Calculated formation energy, mean nearest-neighbour distance and density of crystals that contain tin

PBEsol calculations in VASP give the formation energy, mean nearest-neighbour distance and density shown below for 7 crystals that contain tin. Unlike the other columns, the mean atomic mass follows from the formula alone.

| crystal | formation energy (eV/atom) | mean atomic mass (u) | mean nearest-neighbour distance (Å) | density (g/cm³) |
|---|---|---|---|---|
| Ni6Sn2P (P-62m) | -0.3496 | 68.95 | 2.3122 | 8.9 |
| Zn2SiSnBi4 (I-4) | 0.1821 | 139.18 | 2.7246 | 7.2 |
| SrCaZrSnO6 (F-43m) | -2.8003 | 43.36 | 2.2020 | 5.3 |
| KBa2Na3Sn2O8 (P1) | -1.8598 | 46.76 | 2.2309 | 4.9 |
| Si3Ge3Sn2 (R3m) | 0.0977 | 67.45 | 2.4564 | 4.6 |
| Mg2SnPBr3 (P4/mmm) | -0.9019 | 62.57 | 2.7946 | 4.1 |
| Si10SnC (C222) | 0.1240 | 34.30 | 2.1973 | 3.0 |

Of all entries, Mg2SnPBr3 has the largest mean nearest-neighbour distance, at 2.7946 Å, and Si10SnC the smallest, at 2.1973 Å. Where the mean nearest-neighbour distance is larger, the mean atomic mass is usually higher too. Compared with Ni6Sn2P, Mg2SnPBr3 has a larger mean nearest-neighbour distance (2.7946 Å, 2.3122 Å) and still a lower mean atomic mass (62.57 u, 68.95 u).